**Calculated maximum zone-centre phonon frequency without LO shift, elastic constant C12 and elastic constant C13 of crystals that contain barium**

For 7 crystals that contain barium, maximum zone-centre phonon frequency without LO shift, elastic constant C12 and elastic constant C13 were computed. The method was SevenNet-l3i5, and the program was SevenNet 0.13.0. The table shows the results.

\begin{tabular}{lrrr}
\hline
crystal & max. phonon at Γ, no LO shift (cm⁻¹) & C12 (GPa) & C13 (GPa) \\
\hline
Ba3Zr2SnO9 (P-3m1) & 761 & 88.5 & 93.33 \\
Ba3TiSn2O9 (P-3m1) & 705 & 86.4 & 82.22 \\
BaCaRu2O6 (P4/mmm) & 656 & 132.2 & 119.18 \\
Ba3Hf2TaO9 (P4/mmm) & 625 & 91.3 & 89.25 \\
BaZn4Si3 (P4/mmm) & 307 & 42.2 & 47.94 \\
BaPd2AsP (P4mm) & 244 & 12.4 & 45.42 \\
BaCd2BiSb (P3m1) & 107 & 20.9 & 23.11 \\
\hline
\end{tabular}

BaCaRu2O6 has the highest elastic constant C12 in the table, 132.2 GPa. The lowest elastic constant C12 belongs to BaPd2AsP, with 12.4 GPa. Where the elastic constant C13 is higher, the elastic constant C12 is mostly higher too. Compare Ba3Zr2SnO9 and Ba3Hf2TaO9. For Ba3Zr2SnO9, the elastic constant C13 is 93.33 GPa, for Ba3Hf2TaO9 it is 89.25 GPa. So the elastic constant C13 of Ba3Zr2SnO9 is higher. But the elastic constant C12 of Ba3Zr2SnO9, 88.5 GPa, is lower than that of Ba3Hf2TaO9, 91.3 GPa.